This table gives calculated values of band gap, formation energy and mean nearest-neighbour distance for 11 crystals of space group Fm-3m. The calculations were done with r2SCAN in VASP. Only the mean atomic mass column was not calculated in this way: it is taken from the formula.

```
crystal    band gap (eV)  mean atomic mass (u)  formation energy (eV/atom)  mean nearest-neighbour distance (Å)
HfFeIr6              0.0                173.46                     -0.4124                               2.7488
Ba7Sr                0.0                131.12                      0.0308                               4.5255
Pd3Sn                0.0                109.49                     -0.4545                               2.7576
RbTlCl3              1.1                 79.24                     -1.4827                               2.9013
Co7W                 0.0                 74.55                      0.1482                               2.5076
Ba2LaSbO6            4.9                 63.13                     -2.9225                               2.2408
Ba2ScNbS6            0.3                 60.49                     -1.9266                               2.6510
Cs2RbBiH6            2.3                 56.63                     -0.0325                               2.4957
Ca6SiSnO2            0.2                 41.93                     -1.7241                               2.5818
K2NbVO6              0.8                 31.80                     -2.5846                               2.0767
LaLuB12              0.0                 31.69                     -0.4848                               1.8354
```

The mean atomic mass and the mean nearest-neighbour distance tend to rise together in this table, although not without exception. Compared with Ca6SiSnO2, Ba2LaSbO6 has the higher mean atomic mass (63.13 u against 41.93 u), yet its mean nearest-neighbour distance of 2.2408 Å is smaller than the 2.5818 Å of Ca6SiSnO2. HfFeIr6 and RbTlCl3 form another exception: HfFeIr6 has the higher mean atomic mass (173.46 u against 79.24 u), yet its mean nearest-neighbour distance of 2.7488 Å is smaller than that of RbTlCl3, which is 2.9013 Å.